Below are the band gap and transverse speed of sound of 7 crystals that contain calcium. All values come from PBEsol calculations run in VASP 6.6.1.

```
crystal      structure  band gap (eV)  transverse speed of sound (km/s)
CaMgGaAgSe4        I-4            1.4                               1.4
CaCdO2           P-4m2            1.3                               1.8
Ca2AgPd2          Immm            0.0                               2.0
Ba2CaWO6         Fm-3m            2.8                               3.2
CaCo2Ge2        I4/mmm            0.0                               3.2
BaCaZr2O6       P4/mmm            3.2                               3.8
Ca6SiSnO2        Fm-3m            0.0                               4.0
```

No clear connection between band gap and transverse speed of sound appears in these results. On average, the transverse speed of sound comes to 3.2 km/s for the 4 crystals that contain oxygen, against 2.2 km/s for the rest. The highest transverse speed of sound in the table belongs to Ca6SiSnO2, at 4.0 km/s, and the lowest to CaMgGaAgSe4, at 1.4 km/s.